Calculated Poisson's ratio, elastic constant C44, elastic constant C12 and formation energy of crystals that contain carbon

Calculated values of the Poisson's ratio, elastic constant C44, elastic constant C12 and formation energy are presented for 13 crystals that contain carbon. The calculations were carried out with UPET at the PET-OMat-S level.

```
crystal	Poisson's ratio	C44 (GPa)	C12 (GPa)	formation energy (eV/atom)
V2AlC (R3m)	0.204	129.9	70.84	-0.54
ZrHfC2 (P4/mmm)	0.215	148.6	140.66	-0.96
ZrTaC2 (P4/mmm)	0.216	167.2	180.04	-0.80
V4WCN4 (P3m1)	0.231	184.3	169.25	-0.89
Nb3CN2 (P-6m2)	0.242	163.2	166.63	-0.87
CsY2AsC (P4mm)	0.272	5.3	37.02	-0.38
TaAl2C2 (P6_3/mmc)	0.292	35.8	48.92	-0.16
TaCrC2 (P-6)	0.347	125.6	275.01	0.12
LaC2 (I4/mmm)	0.348	7.9	71.74	-0.24
ZnNi3C (Pm-3m)	0.354	40.9	118.64	-0.09
HfC (zinc blende)	0.359	64.0	133.12	-0.38
Zr2Si3C5 (P3m1)	0.361	11.8	82.14	-0.07
TaSiC2 (P-4m2)	0.363	48.7	83.51	0.15
```

Of the crystals considered, V4WCN4 has the highest elastic constant C44, at 184.3 GPa, whereas CsY2AsC has the lowest, at 5.3 GPa. A higher elastic constant C44 is, for the most part, accompanied by a higher elastic constant C12. One exception is V2AlC relative to ZnNi3C. The elastic constant C44 is 129.9 GPa for V2AlC and 40.9 GPa for ZnNi3C, but the elastic constant C12 of V2AlC, 70.84 GPa, is lower than the 118.64 GPa of ZnNi3C.